For 12 crystals of four elements, the table reports the density of states near the Fermi level and mean nearest-neighbour distance, computed at the r2SCAN level in VASP. The column of mean atomic mass is computed from composition, not from the calculations.

| crystal | structure | mean atomic mass (u) | DOS within 0.2 eV of the Fermi level (states/eV per atom) | mean nearest-neighbour distance (Å) |
|---|---|---|---|---|
| Y2TiAlO6 | P4/mmm | 34.9 | 0.3 | 2.0168 |
| Ti2NbVN4 | Pmmm | 37.0 | 0.6 | 2.0947 |
| Ba2ScZrO6 | Fm-3m | 50.7 | 0.7 | 2.2698 |
| Sr2HfNbO6 | I4/m | 54.3 | 0.3 | 2.1562 |
| Si2Ge2SnC | Cm | 55.4 | 0.1 | 2.1394 |
| Ti2WMoSi4 | Pmm2 | 61.0 | 0.4 | 2.5697 |
| Ga4Sb2PN | R3m | 70.9 | 0.1 | 2.3114 |
| Ti3W2MoSi3 | I4mm | 76.8 | 0.8 | 2.6486 |
| Ga3InSb2P2 | R3m | 78.7 | 0.0 | 2.4755 |
| Ta2VWN4 | P3m1 | 81.6 | 0.2 | 2.1600 |
| Y4Sb2AsP | P2/m | 88.1 | 0.1 | 2.9438 |
| AlRhRuW | P4mm | 103.7 | 0.6 | 2.6004 |

Across the table, the mean nearest-neighbour distance mostly rises with the mean atomic mass, though not in every case. One case that departs from this is Ta2VWN4, whose mean atomic mass of 81.6 u exceeds the 61.0 u of Ti2WMoSi4, while its mean nearest-neighbour distance of 2.1600 Å is smaller than the 2.5697 Å of Ti2WMoSi4. A further exception concerns Si2Ge2SnC and Ba2ScZrO6. Si2Ge2SnC has the higher mean atomic mass (55.4 u against 50.7 u), yet its mean nearest-neighbour distance is smaller (2.1394 Å against 2.2698 Å).